For 8 aluminium vacancies in crystals that contain cobalt, we calculated the outward shift of the neighbours and defect formation energy. The calculations used PET-OMat-S and were carried out in UPET.

| crystal | crystal structure | defect | mean outward shift of neighbours (Å) | defect formation energy (eV) |
|---|---|---|---|---|
| Al2CoRu | Heusler | Al vacancy, cell of 31 atoms | -0.04 | 4.035 |
| NbAlCo2 | Heusler | Al vacancy, cell of 31 atoms | 0.01 | 3.355 |
| AlCo | P4/mmm | Al vacancy, −0.5% biaxial strain in the (001) plane, cell of 31 atoms | 0.00 | 3.053 |
| Al2CoRh | P4/mmm | Al vacancy, cell of 31 atoms | -0.02 | 2.764 |
| Al4CoCu2Ir | Cmm2 | Al vacancy (site 3 of 3), cell of 31 atoms | -0.03 | 2.475 |
| AlCoAg | I4mm | Al vacancy, cell of 26 atoms | -0.36 | 2.189 |
| Al4CoNiRh2 | P4/mmm | Al vacancy, cell of 31 atoms | 0.01 | 2.181 |
| AlCoCu2 | R-3m | Al vacancy, cell of 35 atoms | -0.03 | 0.446 |

In this table, the outward shift of the neighbours and the defect formation energy show no clear relation.

All defects here are neutral. Their energies assume that atoms are exchanged with the pure elements.